Crystals of space group P-3m1: formation energy, shear modulus and elastic constant C12

Using MACE-MPA-0+D3(BJ) in MACE 0.3.16, we obtain the formation energy, shear modulus and elastic constant C12 of 17 crystals of space group P-3m1. The table below lists the results. Calculations of this kind do not show whether all of these crystals can be made, and some of them exist only on paper.

| crystal | formation energy (eV/atom) | shear modulus (GPa) | C12 (GPa) |
|---|---|---|---|
| GeSn4Se10 | −0.3623 | 15.13 | 30.3 |
| SiSn3Se8 | −0.3659 | 16.67 | 33.8 |
| Mg2In2Te2S3 | −0.8485 | 16.12 | 27.7 |
| Mg2Ga2Te2S3 | −0.9475 | 17.56 | 38.0 |
| CaMg2As2 | −0.9683 | 37.81 | 43.5 |
| Mg2Al2Te2S3 | −1.0491 | 19.02 | 34.4 |
| TaAg3Sb2O9 | −1.4389 | 84.81 | 109.3 |
| ZrHf4Ti3S16 | −1.5572 | 24.72 | 32.6 |
| Zr3Hf4TiS16 | −1.6300 | 24.64 | 33.4 |
| MgH2O2 | −1.9501 | 47.57 | 54.3 |
| ScGaCu2O4 | −1.9754 | 42.07 | 71.7 |
| Mg3ZnGe2O8 | −2.2842 | 46.69 | 92.8 |
| ZnAl2SnO6 | −2.3265 | 62.42 | 125.8 |
| BaHfAs2O8 | −2.3916 | 35.81 | 70.5 |
| Al2GaInO6 | −2.5487 | 91.92 | 167.4 |
| Ce2SnO6 | −2.9920 | 67.03 | 128.6 |
| LaYAl2O6 | −3.3650 | 50.69 | 129.4 |

The elastic constant C12 ranges from 27.7 GPa for Mg2In2Te2S3 to 167.4 GPa for Al2GaInO6. In most cases, a crystal with a higher shear modulus also has a higher elastic constant C12. An exception is TaAg3Sb2O9: its shear modulus of 84.81 GPa is higher than that of LaYAl2O6 (50.69 GPa), while its elastic constant C12 of 109.3 GPa is lower than that of LaYAl2O6 (129.4 GPa). Likewise, ZrHf4Ti3S16 has a higher shear modulus than Mg2Ga2Te2S3 (24.72 GPa versus 17.56 GPa) and still has an elastic constant C12 that is lower, with 32.6 GPa against 38.0 GPa. Splitting the table, we find a mean elastic constant C12 of 105.5 GPa for the 9 crystals that contain oxygen and of 34.2 GPa for the rest.